**Minimum direct gaps for a set of crystals with the wurtzite structure**

For 15 crystals with the wurtzite structure, the table gives the minimum direct gaps as obtained from G0W0@PBEsol calculations carried out with VASP 6.6.1. The crystal structures used here had been relaxed beforehand with PBEsol. No calculation enters the mean atomic mass. It follows from the formula of each crystal.

```
crystal,minimum direct gap (eV),mean atomic mass (u)
BeTe,3.75,68.31
BeO,10.37,12.51
AlP,3.33,28.98
SiC,4.97,20.05
GaN,3.16,41.87
BeS,6.60,20.54
ZnSe,2.37,72.18
CdS,1.98,72.23
CuH,1.75,32.28
MgS,5.06,28.18
BAs,2.94,42.87
ZnS,3.39,48.72
ZnTe,2.26,96.49
AlN,5.76,20.49
BP,3.59,20.89
```

As a rule, though not always, a crystal with a higher mean atomic mass has a smaller minimum direct gap. An exception is found in BeTe and CuH, where the crystal with the higher mean atomic mass, BeTe (68.31 u against 32.28 u), has the larger minimum direct gap, 3.75 eV against 1.75 eV.

A further exception is found for BeS and SiC. The mean atomic mass of BeS is higher (20.54 u against 20.05 u), yet its minimum direct gap is larger (6.60 eV against 4.97 eV). Of the crystals listed, BeO has the largest minimum direct gap, 10.37 eV, and CuH the smallest, 1.75 eV. The series ZnS 3.39 eV, ZnSe 2.37 eV, ZnTe 2.26 eV replaces a single element by the next one down its group, and each step lowers the minimum direct gap.